Crystals with the half-Heusler structure: density, lattice parameter a and Fermi velocity

We calculated the density, lattice parameter a and Fermi velocity of 9 crystals with the half-Heusler structure. The method was PBE. The calculations ran in VASP 6.6.1. The mean atomic mass was not calculated. It is taken from the formula.

```
crystal,density (g/cm³),a (Å),mean Fermi velocity (×10⁵ m/s),mean atomic mass (u)
CePtBi,11.1,6.8743,0.57,181
TaCoSb,11.3,5.9666,2.84,121
MnPtAs,9.9,6.0092,6.24,108
ScHgGe,7.6,6.5412,4.34,106
MnAuSi,8.6,5.9985,9.46,93
ScAlAu,7.0,6.3367,2.21,90
TiFeSn,6.7,6.0338,2.08,74
NbNiSi,6.6,5.6684,3.06,60
LiMgSn,3.7,6.4282,8.27,50
```

The mean atomic mass and the density tend to rise together. There may be exceptions. The tendency does not hold for CePtBi and TaCoSb. The mean atomic mass of CePtBi is 181 u, that of TaCoSb is 121 u. The density of CePtBi is 11.1 g/cm³, that of TaCoSb is 11.3 g/cm³, so it is lower for CePtBi. TaCoSb has the highest density, with 11.3 g/cm³. LiMgSn has the lowest, with 3.7 g/cm³.